I used SIESTA 5.4.2 with vdW-DF-C09 to calculate the degrees of spin polarisation near the Fermi level of 10 crystals of three elements. The table collects the results. The mean atomic mass is listed for reference and follows from the formula alone.

```
crystal    structure  mean atomic mass (u)  degree of spin polarisation (%)
Ti3CrN4        Pm-3m                    31                              4.0
CdNiO4          Amm2                    39                             10.9
SrRuO3          Imma                    47                             18.5
HfV3N4          Cmmm                    48                             26.1
FeNi2O3        P-3m1                    37                             36.8
Fe3Ni3Sn2      P-6m2                    73                             41.4
CaIr2O6        P-31m                    58                             45.1
VWO4           P-6m2                    50                             51.4
MnSnS3           R3m                    54                             57.8
MnGa2Hg2        Fmmm                   119                             88.1
```

I find that a higher mean atomic mass usually goes with a higher degree of spin polarisation near the Fermi level here. One deviation concerns SrRuO3 and FeNi2O3: with 47 u against 37 u, SrRuO3 has the higher mean atomic mass, yet its degree of spin polarisation near the Fermi level, 18.5 %, is lower than the 36.8 % of FeNi2O3. Of the crystals listed, MnGa2Hg2 has the highest degree of spin polarisation near the Fermi level (88.1 %) and Ti3CrN4 the lowest degree of spin polarisation near the Fermi level (4.0 %).